Mean nearest-neighbour distance, formation energy and minimum direct gap of crystals of space group C2/m that contain nitrogen

Listed here are 10 crystals of space group C2/m that contain nitrogen and their mean nearest-neighbour distance, formation energy and minimum direct gap, each value calculated by VASP 6.6.1 with r2SCAN.

```
crystal     mean nearest-neighbour distance (Å)  formation energy (eV/atom)  minimum direct gap (eV)
LiN3                                      1.425                       -0.22                     4.56
MgCd2C3N6                                 1.501                       -0.31                     3.01
ScGa2In3N6                                2.196                       -0.36                     1.96
YAlGa2N4                                  2.065                       -0.86                     2.39
ScAl3Ga2N6                                2.034                       -1.14                     3.52
ThCN                                      1.995                       -1.22                     2.13
ScAl5N6                                   2.001                       -1.57                     3.77
Sc4InN5                                   2.232                       -1.74                     1.67
Sc5Al2N7                                  2.113                       -1.90                     1.36
YSc5N6                                    2.255                       -2.15                     0.69
```

YSc5N6 has the largest mean nearest-neighbour distance at 2.255 Å. LiN3 has the smallest mean nearest-neighbour distance at 1.425 Å. Minimum direct gap tends to be smaller where mean nearest-neighbour distance is larger. ScAl3Ga2N6 and ThCN go against this: ScAl3Ga2N6 has the larger mean nearest-neighbour distance (2.034 Å against 1.995 Å) but the larger minimum direct gap (3.52 eV against 2.13 eV). ScAl5N6 and MgCd2C3N6 give another counterexample. The mean nearest-neighbour distance of ScAl5N6, 2.001 Å, is larger than the 1.501 Å of MgCd2C3N6, while the minimum direct gap of ScAl5N6, 3.77 eV, is larger than the 3.01 eV of MgCd2C3N6. Mean nearest-neighbour distance is almost the same for ThCN and ScAl5N6, 1.995 Å and 2.001 Å, while minimum direct gap differs clearly: 2.13 eV against 3.77 eV.